**Crystals of three elements compared by minimum optical phonon frequency and formation energy**

The table below lists the minimum optical phonon frequency and formation energy of 9 crystals of three elements, all calculated with PET-OMAD-S in UPET 0.3.1.

| crystal | structure | min. optical phonon at Γ (cm⁻¹) | formation energy (eV/atom) |
|---|---|---|---|
| Hf2Mo3N5 | R-3m | -171.60 | -0.92 |
| KPbAs | P6_3/mmc | -53.24 | -0.12 |
| Tl3SbSe3 | R3m | 28.29 | -0.30 |
| Cd3SeS2 | P3m1 | 30.89 | -0.60 |
| CdPbSe2 | P-4m2 | 33.59 | -0.39 |
| Na2Ca3Te4 | P-43m | 37.63 | -1.18 |
| Al2HgTe4 | I-4 | 40.34 | -0.34 |
| Al3In2P5 | R3m | 43.25 | -0.40 |
| Ti2AlGa | Pmmm | 144.31 | -0.47 |

Of all the crystals in the table, Ti2AlGa has the highest minimum optical phonon frequency at 144.31 cm⁻¹, while Hf2Mo3N5 has the lowest minimum optical phonon frequency at -171.60 cm⁻¹. For these crystals, the formation energy and the minimum optical phonon frequency appear to vary independently of each other. On average, the minimum optical phonon frequency is 75.97 cm⁻¹ for the 3 crystals that contain aluminium and -15.74 cm⁻¹ for the rest. Negative values in the phonon table are how imaginary frequencies are written here. When one appears, the structure is not stable in the form shown.